**Exercise: comparing formation energy, volume per atom and Fermi velocity across crystals that contain palladium**

Using PBE as implemented in GPAW 26.7.0, the formation energy, volume per atom and Fermi velocity were calculated for 11 crystals that contain palladium. The results are shown below. The mean atomic mass is not a result of the calculations. It follows directly from the chemical formula.

| crystal | structure | formation energy (eV/atom) | mean atomic mass (u) | volume per atom (Å³) | mean Fermi velocity (×10⁵ m/s) |
|---|---|---|---|---|---|
| Mg2ZnPd | Heusler | -0.415 | 55 | 16.82 | 11.1 |
| Al2CuPd | P-3m1 | -0.321 | 56 | 16.33 | 8.5 |
| BePd | CsCl type | -0.572 | 58 | 11.37 | 6.0 |
| PdSi | zinc blende | -0.029 | 67 | 20.29 | 9.5 |
| LiAgPd2 | Heusler | -0.204 | 82 | 15.55 | 3.6 |
| NiPd | P-3m1 | 0.084 | 83 | 13.32 | 2.0 |
| CoPd | P3m1 | 0.050 | 83 | 13.37 | 3.4 |
| LaPd3 | Cu3Au type | -0.780 | 115 | 19.01 | 7.3 |
| InCuAuPd | P3m1 | -0.078 | 120 | 19.63 | 8.0 |
| GaAuPdSb | P3m1 | -0.306 | 124 | 20.46 | 8.1 |
| Au2Pd | I4/mmm | -0.067 | 167 | 17.20 | 7.8 |

Crystals with a larger volume per atom mostly have a higher Fermi velocity as well. A case that runs against it is LaPd3, whose volume per atom of 19.01 Å³ exceeds the 16.33 Å³ of Al2CuPd, while its Fermi velocity of 7.3 ×10⁵ m/s is lower than the value for Al2CuPd, 8.5 ×10⁵ m/s. The trend also fails for InCuAuPd and Mg2ZnPd: InCuAuPd has the larger volume per atom of the two (19.63 Å³ against 16.82 Å³), but its Fermi velocity is lower, 8.0 ×10⁵ m/s compared with 11.1 ×10⁵ m/s for Mg2ZnPd. Splitting the table helps: the 3 crystals that contain gold average 19.10 Å³ in volume per atom, while the others average 15.76 Å³.

With PBE, calculated volumes usually come out a little too large, so the densities come out a little too low.